# Table of density of states near the Fermi level and defect formation energy for boron interstitials in crystals that contain nitrogen

The following 9 boron interstitials in crystals that contain nitrogen were calculated with PBEsol. The program was Quantum ESPRESSO. The table shows their density of states near the Fermi level and defect formation energy.

```
crystal  crystal structure                            defect  DOS within 0.4 eV of the Fermi level (states/eV per atom)  defect formation energy (eV)
Ti4NbN5               C2/m  B interstitial, cell of 31 atoms                                                        0.4                           4.3
V2N                  P-31m  B interstitial, cell of 28 atoms                                                        0.6                           1.2
VMo3N4               P-3m1  B interstitial, cell of 33 atoms                                                        0.5                           4.2
Ba3NaN            P6_3/mmc  B interstitial, cell of 31 atoms                                                        0.8                           0.7
W2MoN3                 R32  B interstitial, cell of 25 atoms                                                        0.4                           3.5
ZrTi2N3              P-3m1  B interstitial, cell of 25 atoms                                                        0.4                           4.5
ZrTiN2                R-3m  B interstitial, cell of 33 atoms                                                        0.3                           4.3
Nb2CN                 R-3m  B interstitial, cell of 29 atoms                                                        0.4                           3.3
WN                 WC type  B interstitial, cell of 37 atoms                                                        0.4                           3.0
```

Among these crystals, the defect formation energy of the B interstitial in ZrTi2N3 is highest, namely 4.5 eV. That of the B interstitial in Ba3NaN is lowest, namely 0.7 eV. The defect formation energy and the density of states near the Fermi level tend to move in opposite directions. Where the defect formation energy is higher, the density of states near the Fermi level is mostly lower. The B interstitial in VMo3N4 is an exception. Its defect formation energy is higher than that of the B interstitial in WN (4.2 eV against 3.0 eV). Yet its density of states near the Fermi level, 0.5 states/eV per atom, is higher than that of the B interstitial in WN, 0.4 states/eV per atom. Of the crystals listed, 3 contain titanium. Their mean defect formation energy is 4.4 eV. The mean for the remainder is 2.6 eV.